**Young's modulus, elastic constant C11 and maximum zone-centre phonon frequency without LO shift of crystals of space group P3m1 that contain tellurium: calculated values**

Below are calculated values of Young's modulus, elastic constant C11 and maximum zone-centre phonon frequency without LO shift for 13 crystals of space group P3m1 that contain tellurium. All calculations used Stillinger-Weber in LAMMPS 22 Jul 2025.

| crystal | Young's modulus (GPa) | C11 (GPa) | max. phonon at Γ, no LO shift (cm⁻¹) |
|---|---|---|---|
| Cd5HgTe6 | 49 | 70.0 | 203.2 |
| Hg4TeSe3 | 45 | 70.5 | 212.4 |
| Cd4Hg2Te5Se | 50 | 71.9 | 232.5 |
| Hg4TeSe2S | 46 | 72.6 | 330.1 |
| HgZnTe2 | 46 | 77.7 | 265.8 |
| Zn3HgTe4 | 49 | 78.8 | 273.9 |
| Zn5HgTe5S | 56 | 86.2 | 392.3 |
| Cd6Te2SeS3 | 72 | 87.7 | 358.9 |
| Cd4TeSe2S | 72 | 87.9 | 350.7 |
| Cd2Hg2TeS3 | 66 | 93.1 | 356.6 |
| Zn3HgTe3S | 59 | 95.0 | 398.3 |
| Zn3Hg3TeS5 | 79 | 139.4 | 441.5 |
| Zn6Te2SeS3 | 95 | 175.9 | 442.1 |

Of all entries, Zn6Te2SeS3 has the highest maximum zone-centre phonon frequency without LO shift (442.1 cm⁻¹). The lowest belongs to Cd5HgTe6 (203.2 cm⁻¹). Crystals with a higher maximum zone-centre phonon frequency without LO shift mostly have a higher elastic constant C11 as well. Compare Zn5HgTe5S and Cd4TeSe2S. The maximum zone-centre phonon frequency without LO shift is 392.3 cm⁻¹ for Zn5HgTe5S and 350.7 cm⁻¹ for Cd4TeSe2S, and the elastic constant C11 is 86.2 GPa for Zn5HgTe5S and 87.9 GPa for Cd4TeSe2S. The crystal with the higher maximum zone-centre phonon frequency without LO shift thus has the lower elastic constant C11, against the tendency. Averaged over the 8 crystals that contain sulfur, the maximum zone-centre phonon frequency without LO shift is 383.8 cm⁻¹. Over the remaining crystals it is 237.6 cm⁻¹.